Below are 10 crystals of three elements. Their volume per atom and density come from PBE calculations run in VASP 6.6.1. The mean atomic mass is read off the formula, so it does not depend on the calculations.

```
crystal   structure  volume per atom (Å³)  density (g/cm³)  mean atomic mass (u)
BaCa3O4       Pm-3m                 16.66              4.0                    40
Nb2SnSe       P-6m2                 19.31              8.2                    96
Cd3TeO2       Pn-3m                 19.26              7.1                    83
B2AsN         I-42d                  9.46              4.9                    28
LiPr3N2      I4/mmm                 24.31              5.2                    76
TiAl2C2      P6/mmm                 18.61              2.2                    25
Zr3NbTe2     P6/mmm                 23.71              7.3                   104
Mg2ZnO3      Cmc2_1                 12.21              3.7                    27
ZrRuSi4      P6/mmm                 14.90              5.7                    51
GaCo3Pb       Pm-3m                 21.26              7.1                    91
```

The largest volume per atom in the set belongs to LiPr3N2 at 24.31 Å³, the smallest to B2AsN at 9.46 Å³. Crystals with a larger volume per atom mostly have a higher mean atomic mass as well, though not in every case. This does not hold for LiPr3N2 against Nb2SnSe. With 24.31 Å³ its volume per atom is larger than the 19.31 Å³ of Nb2SnSe, but its mean atomic mass is lower: 76 u compared with 96 u.